Memo on maximum atomic spin moments of crystals that contain strontium

The maximum atomic spin moments of 9 crystals that contain strontium are tabulated below. I obtained them from calculations with PBE, carried out in VASP. The column with the mean atomic mass comes from the formula alone.

```
crystal              mean atomic mass (u)  max. spin moment of an atom (μB)
Sr2Ca2Fe4Ge3 (Cmcm)                  63.3                              2.13
SrLi2Fe2 (P6_3/mmc)                  42.6                              2.58
Sr3MnP3 (Cmce)                       58.7                              2.88
BaSrTiRuO6 (P4/nmm)                  47.0                              0.70
SrMn4Cu4As4 (I4/m)                   66.2                              3.33
Sr2NiGe3 (Pnnm)                      75.3                              0.00
BaSrTiRuO6 (F-43m)                   47.0                              1.36
Sr2VCrO6 (P4/mmm)                    37.4                              2.13
Sr3AlCo8 (P6_3/mmc)                  63.4                              1.77
```

I find the largest maximum atomic spin moment for SrMn4Cu4As4, 3.33 μB, and the smallest maximum atomic spin moment for Sr2NiGe3, 0.00 μB. Mean atomic mass and maximum atomic spin moment do not appear to be related in any obvious way here.